Results for crystals of space group R-3m: mean nearest-neighbour distance and density of states near the Fermi level

The table lists the mean nearest-neighbour distance and density of states near the Fermi level of 12 crystals of space group R-3m, calculated with PBEsol in VASP.

| crystal | mean nearest-neighbour distance (Å) | DOS within 0.2 eV of the Fermi level (states/eV per atom) |
|---|---|---|
| KCd4As3 | 2.761 | 0.041 |
| Ti4FeCoIr2 | 2.607 | 0.656 |
| NbGaS4 | 2.525 | 0.406 |
| Al4CoNiRu2 | 2.504 | 0.209 |
| AlCo2Rh | 2.492 | 1.307 |
| FeCu | 2.473 | 0.885 |
| Gd2C | 2.469 | 0.681 |
| FeCo3 | 2.448 | 1.115 |
| VMn4Cr2W | 2.408 | 1.314 |
| ScTaC2 | 2.234 | 0.148 |
| ZrTi3N4 | 2.133 | 0.390 |
| Ti3Mo2N5 | 2.102 | 0.495 |

In this set, the density of states near the Fermi level did not follow the mean nearest-neighbour distance in any clear way. Al4CoNiRu2 and AlCo2Rh had nearly the same mean nearest-neighbour distance (2.504 Å and 2.492 Å) but clearly different densities of states near the Fermi level (0.209 states/eV per atom and 1.307 states/eV per atom). The density of states near the Fermi level was highest for VMn4Cr2W, with 1.314 states/eV per atom, and lowest for KCd4As3, with 0.041 states/eV per atom.